Crystals that contain strontium: volume per atom, density and band gap

The volume per atom, density and band gap shown here for 8 crystals that contain strontium were not measured but calculated, with PBEsol as implemented in Quantum ESPRESSO.

\begin{tabular}{lrrrr}
\hline
crystal & structure & volume per atom (Å³) & density (g/cm³) & band gap (eV) \\
\hline
SrAl2Si2 & P-3m1 & 22.082 & 2.974 & 0.00 \\
SrCaZnN2 & Cmcm & 17.129 & 4.287 & 0.89 \\
SrCaBi & I4/mmm & 34.862 & 5.346 & 0.00 \\
KSrTaNbO6 & F-43m & 12.752 & 6.466 & 0.00 \\
Sr2ZrPbO6 & I4/m & 14.125 & 6.697 & 2.39 \\
BaSrHfNbO6 & F-43m & 13.673 & 7.194 & 0.00 \\
Sr2HfPbO6 & I4/m & 13.994 & 7.795 & 2.36 \\
SrPb3 & Cu3Au type & 30.133 & 9.771 & 0.00 \\
\hline
\end{tabular}

Of the crystals in the table, SrPb3 had the highest density, at 9.771 g/cm³, and SrAl2Si2 the lowest, at 2.974 g/cm³. For these crystals, the volume per atom was not a useful guide to the density, as the two showed no clear relation. The density of each crystal equalled its mean atomic mass over its volume per atom, where a mass in u divided by a volume in Å³, times 1.6605, gave the value in g/cm³. The 3 crystals that contain lead had a mean density of 8.088 g/cm³, against 5.253 g/cm³ for the others.

These results did not settle which of the crystals could actually be made. Some of them were purely hypothetical.